Here 11 crystals of space group C2 that contain oxygen appear with their formation energy, band gap, volume per atom and density, each computed with r2SCAN using the unnamed plane-wave code.

\begin{tabular}{lrrrr}
\hline
crystal & formation energy (eV/atom) & band gap (eV) & volume per atom (Å³) & density (g/cm³) \\
\hline
Nb6SiC2O3 & -1.0288 & 0.00 & 12.197 & 7.46 \\
Nb6Si2CO3 & -0.9506 & 0.00 & 13.013 & 7.16 \\
AlGaCu2Se2O2 & -1.0701 & 0.00 & 16.055 & 5.35 \\
Sn2CO6 & -1.3369 & 2.05 & 11.965 & 5.33 \\
K2Ag2SiGeO6 & -1.6753 & 1.73 & 14.489 & 4.69 \\
SnC3O8 & -1.0885 & 3.67 & 9.347 & 4.19 \\
LaScSi2O7 & -3.4423 & 5.22 & 12.755 & 4.17 \\
NaLi3Nb4O12 & -2.7412 & 4.43 & 12.114 & 4.16 \\
GeC3O8 & -1.1135 & 5.17 & 8.824 & 3.71 \\
SiC3O8 & -1.4068 & 7.52 & 8.597 & 3.09 \\
AlGaP2O8 & -2.5796 & 5.75 & 14.265 & 2.78 \\
\hline
\end{tabular}

The band gap decreases steadily along SiC3O8 7.52 eV, GeC3O8 5.17 eV, SnC3O8 3.67 eV, where only one element moves down its group. The band gap and the density largely move in opposite directions. Sn2CO6 breaks the pattern relative to K2Ag2SiGeO6. Its band gap is larger (2.05 eV against 1.73 eV), and still its density is higher (5.33 g/cm³ against 4.69 g/cm³). Of the crystals, 3 contain niobium. Their mean band gap is 1.48 eV, compared with 3.89 eV for the rest.